The table below gives the maximum atomic spin moment and formation energy of 11 crystals that contain platinum, calculated with PBEsol in VASP 6.6.1. Mean atomic masses are included for reference. They are fixed by the composition and do not come from the calculations.

```
crystal	max. spin moment of an atom (μB)	mean atomic mass (u)	formation energy (eV/atom)
Fe4Co3Pt (Im-3m)	2.727	74	0.019
Co3Ni3CuPt (P-4m2)	1.736	76	0.015
Co3PtSnS2 (R-3m)	0.781	79	-0.146
Fe2Co2NiPt (P4mm)	2.610	81	0.005
Fe3Co3Ni3PdPt2 (Pm)	2.773	85	-0.033
Mn4Ni7Pt5 (Cmm2)	3.309	100	-0.207
CoCuPt (P3m1)	1.730	106	0.044
MnPtTe2 (Imm2)	3.370	126	-0.121
NiPt (Imm2)	0.769	127	-0.062
NiPt2Ru (Heusler)	1.143	137	0.264
NiPt7 (P2/m)	0.761	178	-0.020
```

The formation energy ranges from −0.207 eV/atom for Mn4Ni7Pt5 up to 0.264 eV/atom for NiPt2Ru. The maximum atomic spin moment and the formation energy do not appear to be related in any consistent way here.